# Calculated maximum zone-centre phonon frequency without LO shift, formation energy and density for crystals of space group I4/mmm

The table covers 8 crystals of space group I4/mmm. For each one it lists the maximum zone-centre phonon frequency without LO shift, formation energy and density, as calculated in UPET 0.3.1 with PET-MAD-S 1.6.

| crystal | max. phonon at Γ, no LO shift (cm⁻¹) | formation energy (eV/atom) | density (g/cm³) |
|---|---|---|---|
| InPb2 | 72 | 0.029 | 9.84 |
| Pb4CI4 | 312 | −0.042 | 7.78 |
| ZrTi2N3 | 565 | −1.931 | 6.00 |
| NbGa3 | 243 | −0.348 | 8.01 |
| CaCu2 | 215 | 0.033 | 5.16 |
| Hf2TiC3 | 687 | −1.063 | 10.33 |
| ScZn4 | 275 | −0.252 | 6.41 |
| Ta2NbW5 | 217 | −0.066 | 17.13 |

In most cases, going to a crystal with a higher maximum zone-centre phonon frequency without LO shift brings a lower formation energy. Pb4CI4 and NbGa3 run against this: Pb4CI4 has the higher maximum zone-centre phonon frequency without LO shift (312 cm⁻¹ against 243 cm⁻¹), yet its formation energy is higher (−0.042 eV/atom against −0.348 eV/atom).